## Point defects in crystals that contain sulfur: maximum gap near the Fermi level and substitution energy

The following table presents calculated values of the maximum gap near the Fermi level and substitution energy for 10 point defects in crystals that contain sulfur. The calculations were performed in the unnamed plane-wave code with r2SCAN+rVV10.

| crystal | crystal structure | defect | max. gap near the Fermi level (eV) | substitution energy (eV) |
|---|---|---|---|---|
| PtS | P4_2/m | Cu-doped, cell of 32 atoms | 0.2 | 0.74 |
| ZnHgS2 | P3m1 | As-doped, cell of 36 atoms | 0.3 | 1.84 |
| WS2 | P6_3/mmc | Zr-doped, cell of 24 atoms | 0.5 | −0.67 |
| CuInS2 | P-4m2 | Zn-doped, cell of 32 atoms | 0.5 | −0.06 |
| PbS | rock salt | Mg-doped, cell of 32 atoms | 0.6 | −1.41 |
| SnS2 | CdI2 type | As-doped, cell of 27 atoms | 0.9 | 2.01 |
| GaCuS2 | I-42d | Pb-doped, cell of 32 atoms | 1.0 | 3.04 |
| Cu3AsS4 | Pmn2_1 | I-doped, cell of 32 atoms | 1.0 | 1.12 |
| InS | Pnnm | Si-doped, cell of 32 atoms | 1.4 | 3.35 |
| SrAlGaS4 | P4/nbm | Sn-doped, cell of 28 atoms | 2.2 | 3.74 |

The largest maximum gap near the Fermi level in the table belongs to Sn-doped SrAlGaS4, at 2.2 eV, while the smallest is that of Cu-doped PtS, at 0.2 eV. Crystals with a higher substitution energy tend to have a larger maximum gap near the Fermi level as well, although the relation is not strict. Compared with Mg-doped PbS, Cu-doped PtS has the higher substitution energy (0.74 eV against −1.41 eV) and nevertheless the smaller maximum gap near the Fermi level (0.2 eV against 0.6 eV), contrary to the tendency. Only neutral defects are treated, with energies defined relative to the pure elements as the source and sink of atoms.